## Maximum gap near the Fermi level, distance to the site's neighbours and change in volume per atom in point defects in crystals that contain oxygen from calculations

The table below gives the maximum gap near the Fermi level, distance to the site's neighbours and change in volume per atom for 6 point defects in crystals that contain oxygen. All numbers come from r2SCAN calculations run in VASP.

<table>
<tr><th>crystal</th><th>crystal structure</th><th>defect</th><th>max. gap near the Fermi level (eV)</th><th>mean distance to neighbours (Å)</th><th>change in volume (%)</th></tr>
<tr><td>Na3SbO4</td><td>P2/c</td><td>6.25% N</td><td>1.446</td><td>2.0191</td><td>1.1</td></tr>
<tr><td>ZrO2</td><td>P4_2/nmc</td><td>25% Ta</td><td>3.762</td><td>1.9860</td><td>-0.3</td></tr>
<tr><td>BeO</td><td>P4_2/mnm</td><td>Li-doped, cell of 32 atoms</td><td>7.667</td><td>1.8324</td><td>2.1</td></tr>
<tr><td>Y2TaNbO8</td><td>P2</td><td>12.5% N</td><td>1.921</td><td>1.9778</td><td>1.6</td></tr>
<tr><td>SnO2</td><td>P4_2/mnm</td><td>Te-doped, cell of 24 atoms</td><td>1.181</td><td>2.1414</td><td>2.3</td></tr>
<tr><td>GaAgO2</td><td>R-3m</td><td>7.69% Hg</td><td>0.803</td><td>2.2291</td><td>0.8</td></tr>
</table>

There is no obvious pattern linking the change in volume per atom to the distance to the site's neighbours in these data. Te-doped SnO2 has a change in volume per atom of 2.3 %. This is the largest change in volume per atom in the table. ZrO2 with 25% Ta has the smallest change in volume per atom, at -0.3 %.